# Point defects in crystals that contain molybdenum and their calculated defect formation energy and density of states near the Fermi level

The table lists the defect formation energy and density of states near the Fermi level of 9 point defects in crystals that contain molybdenum, calculated with PBE+D3(BJ) in VASP 6.6.1.

| crystal | crystal structure | defect | defect formation energy (eV) | DOS within 0.4 eV of the Fermi level (states/eV per atom) |
|---|---|---|---|---|
| TaMoSe2S2 | P3m1 | Se-on-S antisite (next to 3 Mo), cell of 24 atoms | 0.40 | 0.359 |
| NbW2MoS8 | Pmm2 | Mo-on-W antisite (site 2 of 2), cell of 24 atoms | -0.19 | 0.240 |
| TaWMo2Se8 | Pmm2 | Se vacancy (next to 2 Mo and 1 Ta), cell of 23 atoms | 2.90 | 0.234 |
| TiMoS4 | P-6m2 | Ti interstitial, cell of 25 atoms | -2.36 | 0.411 |
| ReMo3S8 | Pmm2 | Re-on-Mo antisite (site 1 of 3), cell of 24 atoms | 1.58 | 0.228 |
| NbMo2SnS8 | P-6m2 | Mo vacancy, cell of 35 atoms | 6.22 | 0.385 |
| TiWMo2Se8 | P-6m2 | Ti-on-Mo antisite, cell of 36 atoms | -0.41 | 0.334 |
| VMoS4 | P-3m1 | V vacancy, cell of 47 atoms | 5.37 | 0.283 |
| TiMoSe2S2 | P-6m2 | Mo-on-Ti antisite, cell of 24 atoms | 1.50 | 0.433 |

No clear relation between defect formation energy and density of states near the Fermi level is evident in this table. Each defect is taken to be neutral, and the reference for exchanged atoms is the pure elements.